Calculations with r2SCAN in VASP 6.6.1 were carried out for 19 point defects in crystals that contain aluminium, and the resulting maximum gap near the Fermi level and defect formation energy are collected in the table.

| crystal | crystal structure | defect | max. gap near the Fermi level (eV) | defect formation energy (eV) |
|---|---|---|---|---|
| Al2GaInO6 | R3 | Al vacancy (site 2 of 2), cell of 39 atoms | 2.981 | 12.74 |
| YAlO3 | R32 | Al vacancy, cell of 39 atoms | 4.300 | 9.93 |
| Al4GaInN6 | Cm | Al vacancy (site 3 of 4), cell of 23 atoms | 1.187 | 9.22 |
| Al2GaInN4 | Cm | Ga interstitial, cell of 33 atoms | 1.516 | 7.63 |
| ZnAl2Se4 | I-4 | Al vacancy (site 1 of 2), cell of 34 atoms | 0.896 | 4.41 |
| Al4As3P | Amm2 | P interstitial, cell of 65 atoms | 0.891 | 3.04 |
| Al4GaSb2As3 | Imm2 | Al interstitial, cell of 31 atoms | 0.395 | 3.02 |
| Al2InSb3 | Imm2 | In vacancy, cell of 29 atoms | 1.019 | 3.01 |
| Al6SbAs5 | P3m1 | As-on-Al antisite (site 4 of 6), cell of 48 atoms | 0.223 | 2.56 |
| AlGaInAs3 | Imm2 | Li interstitial, cell of 31 atoms | 0.984 | 0.29 |
| ZnAl2O4 | spinel | Al-on-Zn antisite, cell of 28 atoms | 4.742 | 0.09 |
| Al3SbAsP | P3m1 | As-on-P antisite, cell of 24 atoms | 0.728 | 0.09 |
| AlIn4As4P | Cm | Al-on-In antisite (site 2 of 4), cell of 30 atoms | 0.701 | -0.45 |
| Al3SbAs2 | P3m1 | As-on-Sb antisite, cell of 54 atoms | 1.165 | -0.94 |
| Al4SbAs2P | P-42m | As-on-Sb antisite, cell of 64 atoms | 1.065 | -1.05 |
| AlGa2In3N6 | Cm | Ga-on-In antisite (site 1 of 3), cell of 36 atoms | 1.157 | -1.35 |
| Al2InB5N8 | I-4m2 | Al-on-B antisite (4-fold site), cell of 32 atoms | 3.684 | -1.57 |
| AlInO3 | R3c | Al-on-In antisite, cell of 40 atoms | 3.282 | -3.13 |
| Al4PN3 | P-43m | N-on-P antisite, cell of 64 atoms | 0.394 | -3.57 |

- The largest maximum gap near the Fermi level in the table is found for the Al-on-Zn antisite in ZnAl2O4 (4.742 eV), and the smallest maximum gap near the Fermi level for the As-on-Al antisite in Al6SbAs5 (0.223 eV).
- The values of defect formation energy show no clear dependence on maximum gap near the Fermi level here.
- Although the maximum gap near the Fermi level is nearly equal for the Al interstitial in Al4GaSb2As3 (0.395 eV) and the N-on-P antisite in Al4PN3 (0.394 eV), their defect formation energy differs clearly: 3.02 eV against -3.57 eV.
- Of the crystals listed, 4 contain oxygen. Their mean maximum gap near the Fermi level is 3.826 eV, against 1.067 eV for the remainder.

Neutral defects are assumed throughout, and atoms added or removed are exchanged with the pure elements.